## Computed static permittivity and elastic constant C13 for crystals of three elements

The static permittivity and elastic constant C13 below are computed values. We got them with PBEsol in VASP 6.6.1, for 12 crystals of three elements.

| crystal | static relative permittivity | C13 (GPa) |
|---|---|---|
| MgP2O6 (P4_2/mnm) | 17.5 | 140.90 |
| YInN2 (R-3m) | 36.3 | 94.20 |
| MgAl2Se4 (I-42m) | 8.3 | 24.85 |
| HfGeO4 (I4_1/amd) | 13.8 | 143.90 |
| ScInO3 (P6_3/mmc) | 16.2 | 93.94 |
| Ba3SeS2 (P-3m1) | 14.4 | 32.91 |
| YAlO3 (R32) | 18.0 | 122.70 |
| LiAgCl2 (R-3m) | 6.1 | 17.73 |
| CaAl2S4 (I-4) | 10.0 | 22.42 |
| GaAlN2 (P4/mmm) | 30.5 | 174.73 |
| Al5As4P (I-4m2) | 11.4 | 56.76 |
| KHF2 (I4/mcm) | 6.0 | 15.23 |

Which crystal has the highest static permittivity? That's YInN2, at 36.3. The lowest belongs to KHF2, at 6.0. Put the static permittivity next to the elastic constant C13. Mostly, when one goes up, so does the other. But look at YInN2 and HfGeO4. YInN2 has the higher static permittivity, 36.3 against 13.8. Yet its elastic constant C13 is lower: 94.20 GPa against 143.90 GPa.